## Formation energy, density, mean nearest-neighbour distance and density of states near the Fermi level of crystals of space group Pm

Here we compare 9 crystals of space group Pm by their formation energy, density, mean nearest-neighbour distance and density of states near the Fermi level. All values come from calculations with PBEsol in CP2K 2026.2.

```json
[
  {"crystal": "Pt4SiSn3", "formation energy (eV/atom)": -0.4393, "density (g/cm³)": 12.833, "mean nearest-neighbour distance (Å)": 2.59, "DOS within 0.2 eV of the Fermi level (states/eV per atom)": 0.276},
  {"crystal": "Ti2Ni2Si3Ge", "formation energy (eV/atom)": -0.4572, "density (g/cm³)": 5.573, "mean nearest-neighbour distance (Å)": 2.41, "DOS within 0.2 eV of the Fermi level (states/eV per atom)": 0.574},
  {"crystal": "Pt2Ir2SiGe3", "formation energy (eV/atom)": -0.4765, "density (g/cm³)": 13.454, "mean nearest-neighbour distance (Å)": 2.46, "DOS within 0.2 eV of the Fermi level (states/eV per atom)": 0.163},
  {"crystal": "TiNb2PdSi4", "formation energy (eV/atom)": -0.5325, "density (g/cm³)": 6.290, "mean nearest-neighbour distance (Å)": 2.53, "DOS within 0.2 eV of the Fermi level (states/eV per atom)": 0.436},
  {"crystal": "PdPt3Si2Ge2", "formation energy (eV/atom)": -0.5928, "density (g/cm³)": 11.787, "mean nearest-neighbour distance (Å)": 2.47, "DOS within 0.2 eV of the Fermi level (states/eV per atom)": 0.250},
  {"crystal": "Ti3PtSi4", "formation energy (eV/atom)": -0.6597, "density (g/cm³)": 6.432, "mean nearest-neighbour distance (Å)": 2.47, "DOS within 0.2 eV of the Fermi level (states/eV per atom)": 0.624},
  {"crystal": "HfTi2TaSi4", "formation energy (eV/atom)": -0.7774, "density (g/cm³)": 7.724, "mean nearest-neighbour distance (Å)": 2.50, "DOS within 0.2 eV of the Fermi level (states/eV per atom)": 0.444},
  {"crystal": "ScHfTi2Si4", "formation energy (eV/atom)": -0.8646, "density (g/cm³)": 5.629, "mean nearest-neighbour distance (Å)": 2.52, "DOS within 0.2 eV of the Fermi level (states/eV per atom)": 0.466},
  {"crystal": "Zr2HfTiN2", "formation energy (eV/atom)": -1.4262, "density (g/cm³)": 8.171, "mean nearest-neighbour distance (Å)": 2.17, "DOS within 0.2 eV of the Fermi level (states/eV per atom)": 0.488}
]
```

In most cases, a crystal with a higher density of states near the Fermi level shows a lower density. Compare Zr2HfTiN2 with TiNb2PdSi4: the density of states near the Fermi level is 0.488 states/eV per atom for Zr2HfTiN2 and 0.436 states/eV per atom for TiNb2PdSi4, while the density is 8.171 g/cm³ and 6.290 g/cm³. So the crystal with the higher density of states near the Fermi level here has the higher density. On average, the density is 6.636 g/cm³ for the 6 crystals that contain titanium and 12.691 g/cm³ for the rest. Of all entries, Pt2Ir2SiGe3 has the highest density, at 13.454 g/cm³, and Ti2Ni2Si3Ge the lowest density, at 5.573 g/cm³.